The table lists the formation energy, transverse speed of sound and bulk modulus of 9 crystals of space group C2/m, calculated with PET-OMAD-S+D3(BJ) in UPET 0.3.1.

| crystal | formation energy (eV/atom) | transverse speed of sound (km/s) | bulk modulus (GPa) |
|---|---|---|---|
| Sc5AlN6 | -2.06 | 6.16 | 219.7 |
| Sc3Ga2N5 | -1.42 | 5.01 | 219.3 |
| Sc4AlInN6 | -1.67 | 5.21 | 209.3 |
| ScGa2In3N6 | -0.39 | 3.68 | 207.5 |
| Sc2AlInN4 | -1.39 | 4.85 | 206.8 |
| Sc2GaIn3N6 | -0.72 | 3.85 | 205.5 |
| Sb4Te3Se3 | -0.18 | 1.79 | 48.3 |
| Mg3Bi2S2Cl8 | -1.29 | 1.88 | 36.1 |
| Cd3Bi2S2Cl8 | -0.97 | 1.61 | 35.7 |

Among these crystals, the formation energy reached its maximum of -0.18 eV/atom for Sb4Te3Se3 and its minimum of -2.06 eV/atom for Sc5AlN6. In most cases, a higher formation energy was accompanied by a lower transverse speed of sound. The trend was broken by ScGa2In3N6 and Cd3Bi2S2Cl8: although the formation energy was higher for ScGa2In3N6 (-0.39 eV/atom) than for Cd3Bi2S2Cl8 (-0.97 eV/atom), the transverse speed of sound of ScGa2In3N6 was higher, at 3.68 km/s against 1.61 km/s. Sc2GaIn3N6 and Mg3Bi2S2Cl8 were also an exception: Sc2GaIn3N6 had the higher formation energy (-0.72 eV/atom against -1.29 eV/atom), yet its transverse speed of sound was higher than that of Mg3Bi2S2Cl8 (3.85 km/s against 1.88 km/s). A mean formation energy of -1.71 eV/atom was found for the 3 crystals that contain aluminium, against -0.83 eV/atom for the others.